You'll find 17 crystals of space group R-3 listed below together with their volume per atom and density, each calculated with LDA using SIESTA.

| crystal | volume per atom (Å³) | density (g/cm³) |
|---|---|---|
| Li2WGeO6 | 9.385 | 6.48 |
| MgGeO3 | 9.684 | 4.97 |
| Li8SnO6 | 8.571 | 3.49 |
| AgPO3 | 10.174 | 6.10 |
| YAlO3 | 10.924 | 4.98 |
| LiBiO3 | 12.060 | 7.27 |
| HfSnO3 | 15.981 | 7.17 |
| AlGaS3 | 17.334 | 3.70 |
| Al3GaO6 | 9.111 | 4.50 |
| MnNiO3 | 8.692 | 6.18 |
| Cu2IrReN6 | 9.897 | 9.89 |
| AlGaO3 | 8.939 | 5.38 |
| MoSn2Te6 | 28.818 | 7.04 |
| CdTiO3 | 11.430 | 6.05 |
| AlGaSe3 | 20.575 | 5.39 |
| TiZnCl6 | 20.055 | 3.37 |
| CaMo6S8 | 17.423 | 5.54 |

Of all the crystals here, Cu2IrReN6 has the highest density (9.89 g/cm³) and TiZnCl6 the lowest (3.37 g/cm³). The volume per atom and the density seem to vary quite independently of each other in these crystals. Density here is mean atomic mass over volume per atom, with mass in u and volume in Å³. Multiplying that ratio by 1.6605 puts it in g/cm³. Compare Li8SnO6 and MnNiO3: nearly equal in volume per atom (8.571 Å³, 8.692 Å³), yet clearly apart in density (3.49 g/cm³, 6.18 g/cm³).